Point defects in crystals that contain hafnium: outward shift of the neighbours, maximum shift of a host atom and maximum gap near the Fermi level

The values in the following table are outward shift of the neighbours, maximum shift of a host atom and maximum gap near the Fermi level for 7 point defects in crystals that contain hafnium, all computed with PBE in VASP 6.6.1.

```
crystal     crystal structure                                             defect  mean outward shift of neighbours (Å)  max. shift of a host atom (Å)  max. gap near the Fermi level (eV)
Ba3Hf2SnO9              P-3m1                Sn-on-Hf antisite, cell of 30 atoms                                  0.00                            0.0                                2.63
ZrHfGe2O8                 I-4  Zr-on-Ge antisite (site 1 of 2), cell of 24 atoms                                  0.19                            0.2                                4.05
ZrHfO4                 I4_1/a                Zr-on-Hf antisite, cell of 24 atoms                                  0.01                            0.0                                4.21
HfTiO4                 Pmc2_1                Ti-on-Hf antisite, cell of 24 atoms                                 −0.10                            0.2                                2.59
Zr2HfGeS8               P-42m          S vacancy (4-fold site), cell of 23 atoms                                 −0.49                            0.5                                0.88
Zr3HfO8                  Amm2  Hf-on-Zr antisite (site 2 of 2), cell of 24 atoms                                 −0.02                            0.0                                4.17
Hf3SnO8                 P-43m          O vacancy (3-fold site), cell of 23 atoms                                  0.09                            0.6                                2.32
```

The Zr-on-Hf antisite in ZrHfO4 has the largest maximum gap near the Fermi level here, at 4.21 eV, and the S vacancy in Zr2HfGeS8 the smallest, at 0.88 eV. There is a tendency for the maximum gap near the Fermi level to go down as the maximum shift of a host atom goes up, with some exceptions. The Zr-on-Ge antisite in ZrHfGe2O8 and the Sn-on-Hf antisite in Ba3Hf2SnO9 go against this tendency. The Zr-on-Ge antisite in ZrHfGe2O8 has the larger maximum shift of a host atom (0.2 Å against 0.0 Å), yet its maximum gap near the Fermi level is larger (4.05 eV against 2.63 eV).